### Crystals of space group P-3m1: maximum zone-centre phonon frequency without LO shift, minimum optical phonon frequency, density and shear modulus

We calculated the maximum zone-centre phonon frequency without LO shift, minimum optical phonon frequency, density and shear modulus of 7 crystals of space group P-3m1 with PET-MAD-S 1.6, using UPET, and collect the values below.

<table>
<tr><th>crystal</th><th>max. phonon at Γ, no LO shift (cm⁻¹)</th><th>min. optical phonon at Γ (cm⁻¹)</th><th>density (g/cm³)</th><th>shear modulus (GPa)</th></tr>
<tr><td>Al2GaH9</td><td>2105.3</td><td>204.4</td><td>1.8</td><td>45</td></tr>
<tr><td>Mg6Te5Se</td><td>289.4</td><td>39.3</td><td>4.7</td><td>32</td></tr>
<tr><td>Ge3Se2S</td><td>211.2</td><td>-121.3</td><td>5.2</td><td>36</td></tr>
<tr><td>Zr2HfN3</td><td>501.2</td><td>74.2</td><td>9.3</td><td>131</td></tr>
<tr><td>Hf3CN2</td><td>584.9</td><td>95.2</td><td>13.3</td><td>150</td></tr>
<tr><td>HfTa2C3</td><td>625.4</td><td>97.8</td><td>13.9</td><td>148</td></tr>
<tr><td>HfTa5C6</td><td>649.6</td><td>69.0</td><td>14.1</td><td>145</td></tr>
</table>

The maximum zone-centre phonon frequency without LO shift is highest for Al2GaH9 at 2105.3 cm⁻¹ and lowest for Ge3Se2S at 211.2 cm⁻¹. As the minimum optical phonon frequency grows, the maximum zone-centre phonon frequency without LO shift tends to grow with it, though not in every case. Compare Hf3CN2 and HfTa5C6: the minimum optical phonon frequency is 95.2 cm⁻¹ for Hf3CN2 and 69.0 cm⁻¹ for HfTa5C6, while the maximum zone-centre phonon frequency without LO shift is 584.9 cm⁻¹ and 649.6 cm⁻¹. Against the tendency, the maximum zone-centre phonon frequency without LO shift of Hf3CN2 is lower. A negative value in the phonon table marks an imaginary frequency. The structure with that frequency is not stable in this form.